Calculated effective electron mass and effective hole mass of crystals of three elements

We calculated the effective electron mass and effective hole mass for 6 crystals of three elements with LDA in Elk, and the results are listed below. Before these calculations, the crystal structures had been relaxed with a different method, PBE+D3(BJ). The mean atomic mass in the table is not a result of the calculations. It follows directly from the chemical formula.

| crystal | structure | mean atomic mass (u) | electron mass (mₑ) | hole mass (mₑ) |
|---|---|---|---|---|
| SrSnO2 | P4mm | 60 | 0.489 | 0.65 |
| Al2SeS | P-6m2 | 41 | 0.486 | 0.48 |
| WSeS | P-3m1 | 98 | 0.484 | 0.76 |
| Al2SeS | R3m | 41 | 0.443 | 0.47 |
| WTeS | R3m | 114 | 0.429 | 0.80 |
| HfSnS4 | P-3m1 | 71 | 0.421 | 0.67 |

As a general tendency, the effective hole mass is larger where the mean atomic mass is higher. Of all the crystals in the table, WTeS has the largest effective hole mass, 0.80 mₑ, and Al2SeS (R3m) has the smallest, 0.47 mₑ.